The table lists the mean nearest-neighbour distance and density of 12 crystals of two elements, calculated with r2SCAN+D3(BJ) in VASP 6.6.1. The mean atomic mass is given by the composition and needs no calculation.

| crystal | structure | mean nearest-neighbour distance (Å) | mean atomic mass (u) | density (g/cm³) |
|---|---|---|---|---|
| SO2 | P4_12_12 | 1.44 | 21.4 | 1.8 |
| Si5C3 | P-43m | 1.98 | 22.1 | 3.0 |
| TiS2 | R3m | 2.43 | 37.3 | 3.2 |
| SnBr4 | P-43m | 2.46 | 87.7 | 4.0 |
| RbI | CsCl type | 3.80 | 106.2 | 4.2 |
| CsI | CsCl type | 3.96 | 129.9 | 4.5 |
| La5Si3 | I4/mcm | 3.00 | 97.4 | 5.9 |
| Sb2Te3 | C2/c | 2.93 | 125.3 | 6.6 |
| HgBr2 | R-3m | 2.83 | 120.1 | 6.7 |
| Bi2S3 | Pnma | 2.65 | 102.8 | 6.8 |
| RuSe2 | P6_3/mmc | 2.49 | 86.3 | 7.1 |
| PtSe | R-3m | 2.44 | 137.0 | 11.6 |

Of all entries, CsI has the largest mean nearest-neighbour distance (3.96 Å) and SO2 the smallest mean nearest-neighbour distance (1.44 Å). A higher mean atomic mass mostly goes with a larger mean nearest-neighbour distance in this table. PtSe and La5Si3 are one exception to this tendency: PtSe has the higher mean atomic mass (137.0 u against 97.4 u), yet its mean nearest-neighbour distance is smaller (2.44 Å against 3.00 Å).